## Data set: point defects in crystals that contain molybdenum and their maximum shift of a host atom, defect formation energy and outward shift of the neighbours

We consider 10 point defects in crystals that contain molybdenum. For each of them, maximum shift of a host atom, defect formation energy and outward shift of the neighbours were calculated with PET-MAD-S 1.6, using UPET.

| crystal | crystal structure | defect | max. shift of a host atom (Å) | defect formation energy (eV) | mean outward shift of neighbours (Å) |
|---|---|---|---|---|---|
| BaMoO3 | cubic perovskite | Mo vacancy, cell of 34 atoms | 0.22 | 0.56 | 0.221 |
| MoTe2 | – | Te vacancy (site 2 of 2), sheet, cell of 35 atoms | 0.17 | 1.91 | 0.120 |
| WMo7N8 | Pmm2 | Mo vacancy (site 1 of 5), cell of 31 atoms | 0.17 | 0.27 | 0.033 |
| TiAl6Mo | C2/m | Mo-on-Al antisite (next to 8 Al, 2 Mo and 2 Ti), cell of 24 atoms | 0.15 | 1.40 | 0.001 |
| W2MoSi6 | Fmmm | Si-on-W antisite, cell of 27 atoms | 0.10 | 4.63 | 0.030 |
| W2MoN3 | P-6m2 | W-on-Mo antisite, cell of 24 atoms | 0.04 | 0.58 | -0.018 |
| V5Mo | P-3m1 | V-on-Mo antisite, cell of 36 atoms | 0.04 | 0.00 | 0.017 |
| W6Mo | C2/m | W vacancy (next to 2 Mo and 6 W), cell of 27 atoms | 0.03 | 3.24 | -0.021 |
| MoSiGe | I4mm | Ge-on-Si antisite, cell of 27 atoms | 0.03 | 0.57 | 0.018 |
| RhMo | R-3m | Rh-on-Mo antisite, −1% biaxial strain in the (0001) plane, cell of 32 atoms | 0.02 | -0.56 | -0.002 |

The largest maximum shift of a host atom in the table belongs to the Mo vacancy in BaMoO3, at 0.22 Å. The smallest belongs to the Rh-on-Mo antisite in RhMo, at 0.02 Å. There is a general trend between the maximum shift of a host atom and the outward shift of the neighbours. It is not strict, but a larger maximum shift of a host atom mostly means a larger outward shift of the neighbours. The Mo-on-Al antisite in TiAl6Mo and the Ge-on-Si antisite in MoSiGe run against this tendency. Although the Mo-on-Al antisite in TiAl6Mo has the larger maximum shift of a host atom (0.15 Å, compared with 0.03 Å for the Ge-on-Si antisite in MoSiGe), its outward shift of the neighbours of 0.001 Å is smaller than the 0.018 Å of the Ge-on-Si antisite in MoSiGe. All defects here carry no charge. The energies refer to exchange of atoms with the pure elements.